Computed volume per atom and density: crystals that contain aluminium

For 8 crystals that contain aluminium, volume per atom and density were calculated with HSE06 in the unnamed plane-wave code and are tabulated below. Mean atomic masses come directly from the formulas, not from the calculations.

```
crystal             mean atomic mass (u)  volume per atom (Å³)  density (g/cm³)
Al2NiPt5 (I4/mmm)                 136.01                14.235           15.866
Al3Ru3W2 (P-6m2)                   93.98                14.262           10.942
AlMo3 (Pm-3n)                      78.71                14.876            8.786
GaAlAs2 (I-42d)                    61.64                22.946            4.460
AlWN2 (P3m1)                       59.71                10.955            9.050
Al2W2S7O (Imm2)                    55.17                18.690            4.902
Ti3Al (Cu3Au type)                 42.65                16.445            4.306
Al5Ag (Pmmm)                       40.46                16.566            4.056
```

A larger volume per atom mostly goes with a lower density. One case against the tendency is GaAlAs2 versus Al5Ag: volume per atom 22.946 Å³ against 16.566 Å³, but density 4.460 g/cm³ against 4.056 g/cm³, so the density of GaAlAs2 is higher.

The mean atomic mass explains why GaAlAs2 is denser than Al5Ag despite its larger volume per atom: 61.64 u for GaAlAs2 against 40.46 u for Al5Ag. GaAlAs2 shows the largest volume per atom here (22.946 Å³), while AlWN2 shows the smallest (10.955 Å³). Al2NiPt5 and Al3Ru3W2 have nearly the same volume per atom (14.235 Å³, 14.262 Å³) but clearly different densities (15.866 g/cm³, 10.942 g/cm³).